For 8 crystals of space group I4/mmm, formation energy, volume per atom and density were computed at the rev-vdW-DF2 level using CP2K and are summarized in the table. Mean atomic masses are derived from the formulae and do not result from the calculations.

| crystal | mean atomic mass (u) | formation energy (eV/atom) | volume per atom (Å³) | density (g/cm³) |
|---|---|---|---|---|
| Pt2Si | 139.41 | −0.6068 | 15.70 | 14.7 |
| Pb5Te4Se | 162.54 | −0.5054 | 34.95 | 7.7 |
| Sn5Te4Se | 118.29 | −0.3560 | 32.55 | 6.0 |
| YAl8Cu4 | 43.00 | −0.3109 | 15.39 | 4.6 |
| LaAl8Cu4 | 46.84 | −0.3081 | 15.96 | 4.9 |
| Ge5Te4Se | 95.25 | −0.1695 | 26.85 | 5.9 |
| NbMo2 | 94.94 | −0.1071 | 16.46 | 9.6 |
| Ti3Nb | 59.13 | 0.0767 | 17.24 | 5.7 |

The density ranges from 4.6 g/cm³ for YAl8Cu4 to 14.7 g/cm³ for Pt2Si. The data show a general trend of mean atomic mass rising with density. For NbMo2 and Sn5Te4Se the trend does not hold: NbMo2 has the higher density (9.6 g/cm³, 6.0 g/cm³ for Sn5Te4Se), and its mean atomic mass of 94.94 u is lower than the 118.29 u of Sn5Te4Se. The lower density of Sn5Te4Se, despite its heavier atoms, results from the larger volume they occupy: 32.55 Å³ per atom for Sn5Te4Se against 16.46 Å³ for NbMo2. Since density is mean atomic mass divided by volume per atom, this accounts for the difference. For Ge5Te4Se 5.9 g/cm³, Sn5Te4Se 6.0 g/cm³, Pb5Te4Se 7.7 g/cm³, where a single element is replaced by its heavier homologue, the density rises at every step.